### Table of crystals of the WC type with entropy at 298 K, elastic constant C13 and lattice parameter c

The numbers below are calculated, not measured: entropy at 298 K, elastic constant C13 and lattice parameter c for 7 crystals of the WC type, obtained with PBEsol in Quantum ESPRESSO 7.5.

```
crystal  entropy at 298 K (J/(K·mol of atoms))  C13 (GPa)  c (Å)
WP                                          24      190.3  3.191
TaC                                         23      149.7  2.859
NbC                                         19      145.1  2.860
CdPt                                        43      138.9  4.562
HfSe                                        33      110.9  3.597
TiS                                         19      101.5  3.185
AlAg                                        36       77.8  4.334
```

As a rough rule, crystals with a higher entropy at 298 K here also tend to have a larger lattice parameter c, though not in every case. Compare TaC with TiS. Although TaC has the higher entropy at 298 K, 23 J/(K·mol of atoms) against 19 J/(K·mol of atoms), its lattice parameter c of 2.859 Å is smaller than that of TiS, 3.185 Å.